This table holds calculated minimum direct gaps for 7 crystals that contain lithium. The method is PBE+D3, and the program is Quantum ESPRESSO. All structures were first relaxed with PBEsol. The calculations here then started from them. The mean atomic mass is not a calculated result. It follows from the formula.

| crystal | minimum direct gap (eV) | mean atomic mass (u) |
|---|---|---|
| LiPF6 (R-3) | 7.96 | 18.99 |
| LiAlCl4 (P-42c) | 5.82 | 29.29 |
| KLi2CuO2 (I4mm) | 3.16 | 24.75 |
| LiH (rock salt) | 2.98 | 3.97 |
| Li5SbO (F-43m) | 0.82 | 24.64 |
| Li5AsO (F-43m) | 0.47 | 17.95 |
| Li5BiO (F-43m) | 0.16 | 37.10 |

The minimum direct gap and the mean atomic mass vary here without any clear connection. Mean minimum direct gap: 1.15 eV for the 4 crystals that contain oxygen, 5.59 eV for all others.